# Calculated maximum shift of a host atom and defect formation energy of oxygen interstitials in crystals that contain nitrogen

We look at 8 oxygen interstitials in crystals that contain nitrogen in this table. The columns hold the maximum shift of a host atom and defect formation energy. Every value was calculated with SevenNet using SevenNet-0.

```
crystal	crystal structure	defect	max. shift of a host atom (Å)	defect formation energy (eV)
Ga2AsN	R3m	O interstitial, cell of 29 atoms	2.972	-2.7
Al3Ga2InN6	Cm	O interstitial, cell of 37 atoms	0.572	1.3
SiGe5N8	I-4	O interstitial, cell of 29 atoms	0.521	1.3
Si3N4	I-43d	O interstitial, cell of 29 atoms	0.404	2.4
GaInAsN	P3m1	O interstitial, cell of 37 atoms	0.400	-1.1
Ge3N4	P6_3/m	O interstitial, cell of 29 atoms	0.272	1.6
Si5GeN8	Pm	O interstitial, cell of 29 atoms	0.192	1.9
Ti2N	I4_1/amd	O interstitial, cell of 31 atoms	0.048	-4.4
```

- Look at the defect formation energy and maximum shift of a host atom columns side by side. No clear trend appears in this set.
- Split the table in two. The 3 crystals that contain gallium have a mean maximum shift of a host atom of 1.315 Å. The others have a mean of 0.287 Å.
- Which crystal has the largest maximum shift of a host atom? It is the O interstitial in Ga2AsN, at 2.972 Å. The smallest belongs to the O interstitial in Ti2N, at 0.048 Å.

The defect energies refer to exchange of atoms with the pure elements. The defects themselves are neutral.